The following table contains calculated values: the density of states near the Fermi level and maximum atomic spin moment of 14 point defects in crystals that contain iron, obtained with r2SCAN in the unnamed plane-wave code. The calculations use structures that had previously been relaxed with PBE.

```json
[
  {"crystal": "Fe2TeO6", "crystal structure": "P4_2/mnm", "defect": "O vacancy (site 1 of 2), cell of 35 atoms", "DOS within 0.4 eV of the Fermi level (states/eV per atom)": 0.216, "max. spin moment of an atom (μB)": 3.90},
  {"crystal": "FeHgPt2", "crystal structure": "P4/mmm", "defect": "Hg vacancy, cell of 31 atoms", "DOS within 0.4 eV of the Fermi level (states/eV per atom)": 0.511, "max. spin moment of an atom (μB)": 3.49},
  {"crystal": "Fe3Ge", "crystal structure": "Cu3Au type", "defect": "Ge vacancy, cell of 31 atoms", "DOS within 0.4 eV of the Fermi level (states/eV per atom)": 0.523, "max. spin moment of an atom (μB)": 2.69},
  {"crystal": "Fe3Co5Pt2", "crystal structure": "P4/mmm", "defect": "8.33% Ga", "DOS within 0.4 eV of the Fermi level (states/eV per atom)": 0.538, "max. spin moment of an atom (μB)": 3.06},
  {"crystal": "Fe5Co2", "crystal structure": "Fmmm", "defect": "12.5% Zn", "DOS within 0.4 eV of the Fermi level (states/eV per atom)": 0.551, "max. spin moment of an atom (μB)": 2.88},
  {"crystal": "MnFe2Co", "crystal structure": "P2/m", "defect": "25% Ni", "DOS within 0.4 eV of the Fermi level (states/eV per atom)": 0.572, "max. spin moment of an atom (μB)": 3.33},
  {"crystal": "Fe2CoPd", "crystal structure": "P4/mmm", "defect": "12.5% Cu", "DOS within 0.4 eV of the Fermi level (states/eV per atom)": 0.574, "max. spin moment of an atom (μB)": 3.16},
  {"crystal": "AlFe2Co", "crystal structure": "P4/mmm", "defect": "N interstitial, cell of 33 atoms", "DOS within 0.4 eV of the Fermi level (states/eV per atom)": 0.620, "max. spin moment of an atom (μB)": 2.72},
  {"crystal": "Fe5Co", "crystal structure": "Cmmm", "defect": "25% Ni", "DOS within 0.4 eV of the Fermi level (states/eV per atom)": 0.627, "max. spin moment of an atom (μB)": 2.85},
  {"crystal": "FeReAs", "crystal structure": "P-62m", "defect": "16.7% Ni", "DOS within 0.4 eV of the Fermi level (states/eV per atom)": 0.632, "max. spin moment of an atom (μB)": 1.63},
  {"crystal": "Fe", "crystal structure": "bcc", "defect": "Mn-doped, cell of 32 atoms", "DOS within 0.4 eV of the Fermi level (states/eV per atom)": 0.738, "max. spin moment of an atom (μB)": 3.08},
  {"crystal": "FePt", "crystal structure": "R-3m", "defect": "Pt vacancy, cell of 31 atoms", "DOS within 0.4 eV of the Fermi level (states/eV per atom)": 0.809, "max. spin moment of an atom (μB)": 3.23},
  {"crystal": "TaFe2", "crystal structure": "P6_3/mmc", "defect": "Mn-doped, cell of 36 atoms", "DOS within 0.4 eV of the Fermi level (states/eV per atom)": 0.811, "max. spin moment of an atom (μB)": 3.52},
  {"crystal": "Mn3Fe3Si2", "crystal structure": "R3m", "defect": "Sb-doped, cell of 32 atoms", "DOS within 0.4 eV of the Fermi level (states/eV per atom)": 0.862, "max. spin moment of an atom (μB)": 2.73}
]
```

The density of states near the Fermi level is highest for Sb-doped Mn3Fe3Si2, at 0.862 states/eV per atom, and lowest for the O vacancy in Fe2TeO6, at 0.216 states/eV per atom. Sorting the crystals by density of states near the Fermi level gives no recognizable order in the maximum atomic spin moment. With density of states near the Fermi level values of 0.620 states/eV per atom and 0.632 states/eV per atom, the N interstitial in AlFe2Co and FeReAs with 16.7% Ni are close in this respect. Their maximum atomic spin moments, 2.72 μB and 1.63 μB, are not.